The table below lists the elastic constant C44 and bulk modulus of 13 crystals of space group R-3m, which I calculated with MACE-MPA-0 in MACE.

```json
[
  {"crystal": "Zr2Hf2NbO10", "C44 (GPa)": 165, "bulk modulus (GPa)": 251.3},
  {"crystal": "TaCrC2", "C44 (GPa)": 162, "bulk modulus (GPa)": 279.4},
  {"crystal": "Zr3HfO8", "C44 (GPa)": 159, "bulk modulus (GPa)": 234.6},
  {"crystal": "NbAlN2", "C44 (GPa)": 149, "bulk modulus (GPa)": 264.3},
  {"crystal": "ZrMoN2", "C44 (GPa)": 126, "bulk modulus (GPa)": 224.8},
  {"crystal": "Hf4WSi5", "C44 (GPa)": 98, "bulk modulus (GPa)": 118.0},
  {"crystal": "Hf2Al3Ir", "C44 (GPa)": 94, "bulk modulus (GPa)": 148.6},
  {"crystal": "NbAlC2", "C44 (GPa)": 57, "bulk modulus (GPa)": 248.9},
  {"crystal": "Ta6Cr7", "C44 (GPa)": 57, "bulk modulus (GPa)": 210.7},
  {"crystal": "Eu2ZnAl3", "C44 (GPa)": 45, "bulk modulus (GPa)": 51.6},
  {"crystal": "BaSnTe2", "C44 (GPa)": 28, "bulk modulus (GPa)": 33.4},
  {"crystal": "Li4GaIn2Bi", "C44 (GPa)": 10, "bulk modulus (GPa)": 27.6},
  {"crystal": "AgBiO2", "C44 (GPa)": 6, "bulk modulus (GPa)": 76.4}
]
```

- The elastic constant C44 ranges from 6 GPa for AgBiO2 to 165 GPa for Zr2Hf2NbO10.
- The elastic constant C44 and the bulk modulus mostly rise together in this table: a higher elastic constant C44 usually goes with a higher bulk modulus.
- For Hf4WSi5 and NbAlC2, the trend is reversed: Hf4WSi5 has the higher elastic constant C44 of the two (98 GPa and 57 GPa), but the bulk modulus of Hf4WSi5 (118.0 GPa) is lower than that of NbAlC2 (248.9 GPa).
- Averaged over the 3 crystals that contain zirconium, the elastic constant C44 is 150 GPa. For the remaining crystals, the mean is 71 GPa.